Calculated band gap and mean nearest-neighbour distance of films that contain yttrium

The band gap and mean nearest-neighbour distance below were calculated for 9 films that contain yttrium with PBE, using Quantum ESPRESSO.

| crystal | crystal structure | film | band gap (eV) | mean nearest-neighbour distance (Å) |
|---|---|---|---|---|
| YAgPb(10-10) | P-62m | 13.1 Å | 0.000 | 3.01 |
| Y2AlGe2Sn(100) | C2/m | 5.2 Å | 0.000 | 2.95 |
| YAs(001) | rock salt | 14.6 Å | 0.000 | 2.88 |
| YGa2(11-20) | – | 13 Å, Ga at the surface | 0.000 | 2.71 |
| YInN2(110) | P4/mmm | 9.6 Å | 0.000 | 2.34 |
| KYF4(11-20) | R-3m | 6.0 Å | 6.239 | 2.24 |
| Y2ScInN4(11-20) | R-3m | 8.5 Å | 0.539 | 2.23 |
| Y2Sc2InN5(110) | I4/mmm | 4.7 Å | 0.361 | 2.21 |
| YTaO4(010) | P2/c | 16.6 Å | 4.108 | 1.97 |

As band gap rises, mean nearest-neighbour distance mostly falls. Against this tendency, the band gap of KYF4(11-20) exceeds that of Y2Sc2InN5(110) (6.239 eV against 0.361 eV), while its mean nearest-neighbour distance is larger: 2.24 Å against 2.21 Å. The mean nearest-neighbour distance is largest for YAgPb(10-10), at 3.01 Å, and smallest for YTaO4(010), at 1.97 Å.